Data set: crystals of space group I-4m2 and their c-axis lattice thermal conductivity at 300 K and density

Below are 8 crystals of space group I-4m2. Their c-axis lattice thermal conductivity at 300 K and density were computed at the PBEsol level with VASP 6.6.1.

```
crystal    c-axis lattice thermal conductivity at 300 K (W/(m K))  density (g/cm³)
MgCd2Te3                                                     3.67             5.15
MgCd2SeS2                                                    5.13             4.33
NbAlO4                                                       9.73             4.46
Be8Se5S3                                                    58.52             3.69
In3BiP2                                                      2.94             5.85
Ga3In2As5                                                   10.96             5.44
Al2BAs3                                                     26.37             4.08
AlB2N3                                                     133.84             3.45
```

The density and the c-axis lattice thermal conductivity at 300 K are roughly opposed here. A higher density generally comes with a lower c-axis lattice thermal conductivity at 300 K. An example against the trend is Ga3In2As5 compared with MgCd2SeS2. With 5.44 g/cm³ against 4.33 g/cm³, Ga3In2As5 has the higher density. Its c-axis lattice thermal conductivity at 300 K, however, is higher: 10.96 W/(m K) against 5.13 W/(m K).